### Arsenic-doped crystals and their density of states near the Fermi level and change in volume per atom

The table lists 10 arsenic-doped crystals. For each one it gives the density of states near the Fermi level and change in volume per atom. All values were calculated with PBEsol in VASP 6.6.1.

```
crystal    crystal structure                      defect  DOS within 0.4 eV of the Fermi level (states/eV per atom)  change in volume (%)
W2MoSi6                 Fmmm  As-doped, cell of 27 atoms                                                       0.16                   0.9
Nb4CoSi               P4/mcc  As-doped, cell of 24 atoms                                                       0.88                   0.5
ReMoTe2S2               Imm2  As-doped, cell of 24 atoms                                                       0.37                  −0.7
MoN                  WC type  As-doped, cell of 36 atoms                                                       0.52                   3.8
Ni2MoSi3                 R3m  As-doped, cell of 24 atoms                                                       0.50                   1.3
BaSi2                 P6/mmm  As-doped, cell of 36 atoms                                                       0.52                   1.8
HfBe2                 P6/mmm  As-doped, cell of 36 atoms                                                       0.51                   0.6
Co3NiSi8               Pm-3m  As-doped, cell of 24 atoms                                                       0.25                   1.1
CoNi2Si6               P-3m1  As-doped, cell of 36 atoms                                                       0.23                   1.2
ScVSi2S2                P4mm  As-doped, cell of 24 atoms                                                       0.44                   0.8
```

Of all crystals in the table, As-doped Nb4CoSi has the highest density of states near the Fermi level (0.88 states/eV per atom). As-doped W2MoSi6 has the lowest density of states near the Fermi level (0.16 states/eV per atom). Plot change in volume per atom against density of states near the Fermi level for these crystals. The points show no clear pattern. For As-doped MoN and As-doped HfBe2, the density of states near the Fermi level is close: 0.52 states/eV per atom versus 0.51 states/eV per atom. The change in volume per atom is not close: 3.8 % versus 0.6 %.